This entry collects the substitution energy and density of states near the Fermi level of 17 zinc-doped crystals. All values come from r2SCAN calculations run in the unnamed plane-wave code.

| crystal | crystal structure | defect | substitution energy (eV) | DOS within 0.4 eV of the Fermi level (states/eV per atom) |
|---|---|---|---|---|
| GaB2Sb2As | P3m1 | Zn-doped, cell of 24 atoms | -2.0 | 0.08 |
| Ni2B | I4/mcm | Zn-doped, cell of 24 atoms | 0.5 | 0.52 |
| CuAu | P4/mmm | Zn-doped, cell of 32 atoms | -0.4 | 0.28 |
| AlIn | P4/mmm | Zn-doped, cell of 32 atoms | 0.0 | 0.41 |
| Ru | hcp | Zn-doped, cell of 36 atoms | 0.5 | 0.80 |
| NiSi | Pmmn | Zn-doped, cell of 32 atoms | 2.4 | 0.31 |
| LaCu2Si2 | I4/mmm | Zn-doped, cell of 25 atoms | 0.1 | 0.23 |
| W4Si7Ge | Amm2 | Zn-doped, cell of 36 atoms | 0.8 | 0.21 |
| TiPt3Si4 | Pm | Zn-doped, cell of 32 atoms | 0.2 | 0.42 |
| V3Cu2 | I4/mmm | Zn-doped, cell of 25 atoms | -0.1 | 0.72 |
| Al4NiPt3 | R3 | Zn-doped, cell of 32 atoms | 0.8 | 0.14 |
| LaHg | P4/mmm | Zn-doped, +3% biaxial strain in the (001) plane, cell of 32 atoms | 0.5 | 1.08 |
| YGa3Pt | I-4m2 | Zn-doped, cell of 25 atoms | 0.4 | 0.40 |
| La2GaIn | P4/mmm | Zn-doped, cell of 32 atoms | 0.5 | 0.61 |
| LaGa2PtIr | Cmme | Zn-doped, cell of 30 atoms | 0.9 | 0.46 |
| AlGa8Ni6 | R-3 | Zn-doped, cell of 30 atoms | 0.4 | 0.28 |
| Al12CuRu | Amm2 | Zn-doped, cell of 56 atoms | 0.2 | 0.38 |

Whatever the density of states near the Fermi level, the substitution energy varies without any evident dependence on it in this set. The highest density of states near the Fermi level in the set belongs to Zn-doped LaHg (1.08 states/eV per atom), and the lowest belongs to Zn-doped GaB2Sb2As (0.08 states/eV per atom). All defects are treated as neutral, with energies given for atoms exchanged with the pure elements.